Table of maximum shift of a host atom and defect formation energy for point defects in crystals that contain carbon

In the table I have put together the maximum shift of a host atom and defect formation energy of 13 point defects in crystals that contain carbon. I calculated every value myself in SevenNet at the SevenNet-l3i5 level.

```
crystal      crystal structure                                             defect  max. shift of a host atom (Å)  defect formation energy (eV)
Re2C                  P6_3/mmc                        C vacancy, cell of 23 atoms                          0.053                          0.97
Hf3CN2                    Immm         Hf vacancy (site 1 of 2), cell of 29 atoms                          0.171                          3.66
NbSi3C4                   P3m1          C vacancy (site 2 of 4), cell of 31 atoms                          0.473                          2.81
Ti2AlC                P6_3/mmc                 Al-on-C antisite, cell of 32 atoms                          0.282                          4.93
In4CN3                   Pm-3m                   N interstitial, cell of 33 atoms                          0.562                         −0.86
C                     P6_3/mmc                        C vacancy, cell of 71 atoms                          0.210                          5.35
Ti3Al2Mo3C4               P3m1         Ti vacancy (site 1 of 3), cell of 47 atoms                          0.138                          4.25
HfC                   P6_3/mmc                  Cu interstitial, cell of 33 atoms                          0.062                          1.34
NbC                  rock salt                       Nb vacancy, cell of 53 atoms                          0.047                          3.43
TaNbCN                    Pmm2                   O interstitial, cell of 33 atoms                          0.261                          0.98
Hf4CS2N                  P-3m1                   B interstitial, cell of 33 atoms                          1.298                          1.61
Ti2Mo2C3                   R3m  Mo-on-Ti antisite (site 2 of 2), cell of 28 atoms                          0.071                          1.07
SiC                   wurtzite                        C vacancy, cell of 47 atoms                          0.090                          2.33
```

- I also checked whether the maximum shift of a host atom depends on the defect formation energy, but the values in the table show no clear link.
- For the 4 crystals that contain nitrogen, I got a mean defect formation energy of 1.35 eV, compared with 2.94 eV for all other crystals in the table.
- The defect formation energy ranges from −0.86 eV for the N interstitial in In4CN3 to 5.35 eV for the C vacancy in C.

For the defects, which are neutral, the energies are calculated with the pure elements as the source and sink of atoms.